Listed: volume per atom, effective electron mass and formation energy of 6 crystals that contain germanium. All values were calculated with LAK in VASP.

```
crystal    structure  volume per atom (Å³)  electron mass (mₑ)  formation energy (eV/atom)
Li8SiGeO8       Amm2                   9.4               0.650                       -2.39
Ti2SiGeO8       C2/m                   9.7               0.767                       -2.84
HfGeO4          R-3m                  10.0               0.404                       -2.45
Hf2SiGeO8       C2/m                  10.7               0.436                       -3.02
Zr2SiGeO8       C2/m                  10.9               0.482                       -2.92
Si4GeSn         P3m1                  23.5               0.305                        0.14
```

The effective electron mass ranges from 0.305 mₑ for Si4GeSn to 0.767 mₑ for Ti2SiGeO8. A larger volume per atom tends to go with a smaller effective electron mass, though not in every case.

An exception is Zr2SiGeO8: its volume per atom is larger than that of HfGeO4 (10.9 Å³ against 10.0 Å³), yet its effective electron mass is larger (0.482 mₑ against 0.404 mₑ). With only one element changing down its group, the effective electron mass decreases throughout: Ti2SiGeO8 0.767 mₑ, Zr2SiGeO8 0.482 mₑ, Hf2SiGeO8 0.436 mₑ.